The following table gives Debye temperature, density and volume per atom for 13 crystals that contain tungsten. The values were obtained from PET-OMAD-S calculations performed with UPET.

| crystal | structure | elastic Debye temperature (K) | density (g/cm³) | volume per atom (Å³) |
|---|---|---|---|---|
| VWN2 | Pmm2 | 622.20 | 11.758 | 9.279 |
| WMo3N4 | P2/m | 659.05 | 11.145 | 9.829 |
| WSiC2 | P6_3mc | 446.25 | 8.514 | 11.505 |
| MgWH2O5 | P-1 | 350.01 | 4.509 | 11.872 |
| WMoO6 | P2_1/m | 523.21 | 5.595 | 13.942 |
| WSiGe | C2/m | 504.99 | 11.134 | 14.147 |
| TaWSi2Ge2 | Cmmm | 470.51 | 10.716 | 14.623 |
| WMoGe2 | P2_1 | 407.47 | 11.649 | 15.147 |
| TiW4 | R-3m | 315.48 | 16.667 | 15.607 |
| TaNbW12 | Cmmm | 318.53 | 18.459 | 15.935 |
| Ta2NbAl2W3 | C2 | 338.96 | 13.693 | 16.073 |
| NbW | CsCl type | 279.88 | 13.899 | 16.532 |
| HfWO5 | Pmc2_1 | 306.49 | 6.220 | 16.869 |

In general, the volume per atom is smaller where the Debye temperature is higher, although the trend is not strict. The tendency does not hold for TaWSi2Ge2 compared with MgWH2O5. Although the Debye temperature of TaWSi2Ge2 is higher, 470.51 K as opposed to 350.01 K, its volume per atom of 14.623 Å³ is larger than the 11.872 Å³ of MgWH2O5. The comparison of WMoO6 with WSiC2 yields a further exception. Of the two, WMoO6 has the higher Debye temperature, 523.21 K as opposed to 446.25 K. Its volume per atom, however, is larger: 13.942 Å³ for WMoO6 against 11.505 Å³ for WSiC2. Among the crystals listed, WMo3N4 has the highest Debye temperature (659.05 K) and NbW the lowest (279.88 K).